Computed band gap, electron affinity and ionisation energy: films that contain oxygen

The table lists the band gap, electron affinity and ionisation energy of 8 films that contain oxygen, as calculated with r2SCAN in the unnamed plane-wave code. Prior to these calculations, the structures were relaxed with PBEsol.

```
crystal          crystal structure                     film  band gap (eV)  electron affinity (eV)  ionisation energy (eV)
SrTaNO2(010)                Pmc2_1                    5.7 Å           3.10                   0.689                   3.785
AlBiO3(11-20)                  R3c                    5.4 Å           2.84                   1.871                   4.708
ScZnAlO4(11-20)                R3m                    8.0 Å           3.66                   2.437                   6.099
Sc2Si2O7(110)                 C2/m                    5.1 Å           4.29                   3.013                   7.306
TiSiN2O(010)                    Cc                    5.8 Å           2.32                   3.085                   5.402
Mg3ZnO4(10-10)                   –  12 Å, Zn at the surface           2.66                   3.250                   5.910
ScInO3(11-20)                  R3c                   10.8 Å           2.61                   4.246                   6.853
CdSnO3(11-20)                  R-3                    5.5 Å           1.84                   5.100                   6.936
```

For Sc2Si2O7(110), a band gap of 4.29 eV is calculated, which is the largest in the table. The smallest band gap is that of CdSnO3(11-20), 1.84 eV. When the crystals are compared by band gap, those with the larger values are mostly found to have a smaller electron affinity. Sc2Si2O7(110) and SrTaNO2(010) go against this. Although the band gap of Sc2Si2O7(110) (4.29 eV) is larger than that of SrTaNO2(010) (3.10 eV), a larger electron affinity is obtained for Sc2Si2O7(110): 3.013 eV against 0.689 eV. The mean band gap is 3.52 eV for the 3 crystals that contain scandium and 2.55 eV for all others.